Crystals that contain beryllium compared by density and mean nearest-neighbour distance

The following table gives calculated density and mean nearest-neighbour distance for 11 crystals that contain beryllium. The calculations used SevenNet-0 and were carried out in SevenNet. The mean atomic mass follows from the formula, so it does not depend on the method used. Keep in mind that these calculations say nothing about whether every crystal listed can actually be made. Some are known only on paper.

```json
[
  {"crystal": "Ta2Be (I4/mcm)", "mean atomic mass (u)": 123.64, "density (g/cm³)": 13.623, "mean nearest-neighbour distance (Å)": 2.5228},
  {"crystal": "ZnBeHg2Te4 (Pmm2)", "mean atomic mass (u)": 123.25, "density (g/cm³)": 6.625, "mean nearest-neighbour distance (Å)": 2.6152},
  {"crystal": "Zn2BeHgTe4 (C2)", "mean atomic mass (u)": 106.35, "density (g/cm³)": 6.034, "mean nearest-neighbour distance (Å)": 2.6275},
  {"crystal": "ZnBe2Cd2Te5 (R3m)", "mean atomic mass (u)": 94.62, "density (g/cm³)": 5.406, "mean nearest-neighbour distance (Å)": 2.5757},
  {"crystal": "BeNiO2 (P3m1)", "mean atomic mass (u)": 24.93, "density (g/cm³)": 4.478, "mean nearest-neighbour distance (Å)": 1.7189},
  {"crystal": "Be3CuO4 (Amm2)", "mean atomic mass (u)": 19.32, "density (g/cm³)": 3.810, "mean nearest-neighbour distance (Å)": 1.6595},
  {"crystal": "Be2SeS (P-4m2)", "mean atomic mass (u)": 32.26, "density (g/cm³)": 3.382, "mean nearest-neighbour distance (Å)": 2.1475},
  {"crystal": "Be3AsP (Pmm2)", "mean atomic mass (u)": 26.59, "density (g/cm³)": 3.204, "mean nearest-neighbour distance (Å)": 2.1809},
  {"crystal": "BeSiN2 (I-42d)", "mean atomic mass (u)": 16.28, "density (g/cm³)": 3.196, "mean nearest-neighbour distance (Å)": 1.7597},
  {"crystal": "MgBeO2 (P3m1)", "mean atomic mass (u)": 16.33, "density (g/cm³)": 2.825, "mean nearest-neighbour distance (Å)": 1.7437},
  {"crystal": "MnBe12 (I4/mmm)", "mean atomic mass (u)": 12.54, "density (g/cm³)": 2.580, "mean nearest-neighbour distance (Å)": 2.1304}
]
```

The table shows a positive tendency between density and mean atomic mass. A higher density mostly comes with a higher mean atomic mass. A counterexample: BeNiO2 (density 4.478 g/cm³, mean atomic mass 24.93 u) and Be2SeS (density 3.382 g/cm³, mean atomic mass 32.26 u). The density of BeNiO2 is higher, yet its mean atomic mass is lower. The heavier atoms of Be2SeS would by themselves raise its density relative to BeNiO2. This is outweighed by the room they take up: 15.842 Å³ per atom for Be2SeS, 9.242 Å³ for BeNiO2. That is why Be2SeS ends up less dense. Of the crystals listed, Ta2Be has the highest density (13.623 g/cm³) and MnBe12 has the lowest density (2.580 g/cm³).